# Calculated formation energy, mean nearest-neighbour distance and density for a set of crystals that contain mercury

The table below lists the formation energy, mean nearest-neighbour distance and density of 10 crystals that contain mercury, calculated with PBEsol in GPAW. The mean atomic mass is not a calculated result. It follows directly from the chemical formula.

```
crystal       structure  formation energy (eV/atom)  mean atomic mass (u)  mean nearest-neighbour distance (Å)  density (g/cm³)
HgSnS2             P3m1                     -0.2787                  95.9                                2.778            6.079
HgPb5S6           P-6m2                     -0.3780                 119.1                                2.773            6.562
MnGa2Hg2           Fmmm                      0.0220                 119.1                                2.504            9.999
Ba4ZnCu2HgO8     I4/mmm                     -1.7265                  66.9                                2.102            6.304
GaHg2             P-62m                      0.0338                 157.0                                2.972           11.920
BeHg2SeS2         I-4m2                     -0.4153                  92.2                                2.379            6.899
Zn2CdHgS4            Cm                     -0.5950                  71.5                                2.373            5.393
HgZnTe2           P-4m2                     -0.2742                 130.3                                2.681            6.995
Zn2InHg           F-43m                      0.1807                 111.5                                2.954            9.334
Mg2Hg2Te3Se          Pm                     -0.5135                 113.9                                2.702            5.853
```

On the whole, the higher the formation energy, the larger the mean nearest-neighbour distance. Compare MnGa2Hg2 and HgPb5S6. The formation energy of MnGa2Hg2 (0.0220 eV/atom) is higher than that of HgPb5S6 (-0.3780 eV/atom), but the mean nearest-neighbour distance of MnGa2Hg2 (2.504 Å) is smaller than that of HgPb5S6 (2.773 Å).